This table reports calculated change in volume per atom and distance to the site's neighbours for 9 point defects in crystals that contain silicon. All values come from CHGNet 0.3.0 calculations performed in the chgnet package.

| crystal | crystal structure | defect | change in volume (%) | mean distance to neighbours (Å) |
|---|---|---|---|---|
| Si2Ge3 | R3m | 5.56% P | -0.5 | 2.412 |
| WSiC2 | R3m | B-doped, cell of 28 atoms | -0.5 | 1.870 |
| Si5Ge3 | Cm | 8.33% Al | 0.3 | 2.507 |
| Si3Ge5 | P3m1 | 10% Sb | 2.9 | 2.678 |
| TiNbPd2Si2 | Pmn2_1 | 25% As | 1.7 | 2.647 |
| Si6Ge5C | Cm | 6.67% P | -0.9 | 2.307 |
| Ni2SiO4 | spinel | 3.12% C | 0.1 | 1.861 |
| Si5Ge | C2/m | 3.33% As | 0.1 | 2.421 |
| Cd4SiSnO8 | F-43m | 12.5% Al | -3.8 | 2.034 |

A positive relation between change in volume per atom and distance to the site's neighbours is apparent. Crystals whose change in volume per atom is larger generally have a larger distance to the site's neighbours, though not in every case. Ni2SiO4 with 3.12% C and Si6Ge5C with 6.67% P go against this tendency. Ni2SiO4 with 3.12% C has the larger change in volume per atom of the two (0.1 % against -0.9 %). Yet its distance to the site's neighbours is smaller: 1.861 Å against 2.307 Å.